For 12 crystals that contain tungsten, the table gives the density, formation energy and mean nearest-neighbour distance. These are calculated values, obtained with MS2 in VASP.

| crystal | density (g/cm³) | formation energy (eV/atom) | mean nearest-neighbour distance (Å) |
|---|---|---|---|
| TaNbW2 (P4/mmm) | 16.135 | -0.05 | 2.778 |
| Ta3W5 (Pmmm) | 18.802 | -0.07 | 2.743 |
| WMo2 (P4/mmm) | 13.316 | -0.01 | 2.727 |
| WMo (P4/nmm) | 14.979 | 0.00 | 2.720 |
| WGe2 (I4/mmm) | 12.268 | -0.04 | 2.672 |
| WSi (CsCl type) | 12.708 | 0.25 | 2.620 |
| WAs (I4_1md) | 13.546 | 0.12 | 2.537 |
| TaW2MoP4 (Amm2) | 10.924 | -0.54 | 2.460 |
| AlW2C (P6_3/mmc) | 13.085 | 0.07 | 2.289 |
| TaW2MoN4 (Amm2) | 14.223 | -0.45 | 2.176 |
| Al3WN4 (P-6m2) | 7.500 | -0.80 | 2.041 |
| Hf2WSiO8 (P2) | 9.101 | -2.85 | 1.879 |

Crystals with a higher density mostly have a larger mean nearest-neighbour distance as well. One exception: TaW2MoN4 has a higher density than WGe2 (14.223 g/cm³ against 12.268 g/cm³), while its mean nearest-neighbour distance is smaller (2.176 Å against 2.672 Å). Of all the crystals in the table, Ta3W5 has the highest density, 18.802 g/cm³, and Al3WN4 the lowest, 7.500 g/cm³.